# Table of formation energy and elastic constant C12 for crystals that contain tantalum

For 8 crystals that contain tantalum, SevenNet-l3i5 calculations in SevenNet yield the formation energy and elastic constant C12 shown in the table. The calculations do not produce the mean atomic mass. The formula determines it.

```
crystal     structure  formation energy (eV/atom)  mean atomic mass (u)  C12 (GPa)
Ta2WCN2          P3m1                       −0.59                  97.6        245
TaNbC            P3m1                       −0.58                  95.3        147
ScTaFe2       Heusler                       −0.25                  84.4        135
Li2TaNbO6        P4/m                       −2.50                  38.4        105
Ba2TiTaO6      P4/mmm                       −3.01                  59.9        100
TaSi7Ge4C4       P3m1                        0.19                  44.8         83
Li2TaNbO6         R-3                       −2.57                  38.4         59
NaLiTa2O6         R32                       −2.66                  48.8         57
```

Ta2WCN2 tops the table in elastic constant C12 with 245 GPa. NaLiTa2O6 sits at the bottom with 57 GPa. A higher mean atomic mass usually goes with a higher elastic constant C12 in this set. NaLiTa2O6 and Li2TaNbO6 (P4/m) go the other way. NaLiTa2O6 has the higher mean atomic mass, 48.8 u against 38.4 u, and still its elastic constant C12 is lower, 57 GPa against 105 GPa. Averaged over the 4 crystals that contain oxygen, the elastic constant C12 is 80 GPa. The other crystals average 152 GPa.